For this screening we calculated the elastic constant C44 and maximum zone-centre phonon frequency without LO shift of 14 crystals of space group I4mm using PBEsol as implemented in the unnamed code, and the results are collected in the table.

| crystal | C44 (GPa) | max. phonon at Γ, no LO shift (cm⁻¹) |
|---|---|---|
| Zr2NbCN2 | 135 | 602.5 |
| HfTaNbC3 | 185 | 645.6 |
| ZrTaCu | 54 | 193.8 |
| InNiCu | 70 | 204.2 |
| Sr2Ca2BiSbO | 26 | 287.4 |
| TiTaVC3 | 186 | 730.9 |
| Na2TlAgO2 | 3 | 533.2 |
| BaSrCa2Sb2O | 23 | 294.2 |
| Al3NiRu | 106 | 426.0 |
| ZrTi2N2O | 95 | 622.0 |
| Ti2VCN2 | 181 | 667.5 |
| HfTaNbN3 | 66 | 611.2 |
| TiTaWC3 | 174 | 711.9 |
| AlNiAg | 84 | 298.7 |

As a rule, though not without exceptions, a crystal with a higher maximum zone-centre phonon frequency without LO shift in this table also has a higher elastic constant C44. Compare Na2TlAgO2 with InNiCu: the maximum zone-centre phonon frequency without LO shift is higher for Na2TlAgO2 (533.2 cm⁻¹ against 204.2 cm⁻¹), while the elastic constant C44 is lower (3 GPa against 70 GPa). The 5 crystals that contain carbon have a mean maximum zone-centre phonon frequency without LO shift of 671.7 cm⁻¹, compared with 385.6 cm⁻¹ for the rest.